Using UPET at the PET-OMat-S level, we have calculated the formation energy and volume per atom of 9 crystals of space group P-6m2, and the table below sets them side by side.

```
crystal     formation energy (eV/atom)  volume per atom (Å³)
SiBC                              0.47                  10.2
TaRu2N3                           0.15                  10.6
HfWC2                            -0.30                  13.3
VCo2Ir2Ge                        -0.08                  13.4
Ti2Co2SiGe                       -0.26                  13.8
VCo2MoAs4                        -0.28                  14.9
InNi2Ag                           0.08                  16.6
InCu4Bi                           0.24                  17.1
Ag6TeC                            0.67                  19.8
```

Setting the volume per atom beside the formation energy, we see no recognizable trend in the values of this table. The volume per atom ranges from 10.2 Å³ for SiBC up to 19.8 Å³ for Ag6TeC.